Computed values of the substitution energy and change in volume per atom are given for 7 indium-doped crystals. We used PBEsol within VASP.

| crystal | crystal structure | defect | substitution energy (eV) | change in volume (%) |
|---|---|---|---|---|
| Ba2CoWO6 | Fm-3m | In-doped, cell of 40 atoms | −1.31 | 2.6 |
| TiO2 | P4_2/mnm | In-doped, +1.2% biaxial strain in the (001) plane, cell of 24 atoms | 6.43 | 2.1 |
| NbMoN2 | P-3m1 | In-doped, cell of 32 atoms | 2.10 | 1.7 |
| ZnAl | WC type | In-doped, cell of 36 atoms | 0.59 | 1.6 |
| MgZn2 | P6_3/mmc | In-doped, cell of 36 atoms | 0.69 | 0.8 |
| MgCu2 | R-3m | In-doped, −1.5% biaxial strain in the (111) plane, cell of 24 atoms | 0.08 | 0.0 |
| Si5Sn3 | Amm2 | In-doped, cell of 32 atoms | 0.20 | −0.5 |

The substitution energy reaches its maximum of 6.43 eV for In-doped TiO2. Its minimum, −1.31 eV, belongs to In-doped Ba2CoWO6. The substitution energy and the change in volume per atom show no clear relation in this table.

The defects are neutral. Their energies refer to atoms exchanged with the pure elements.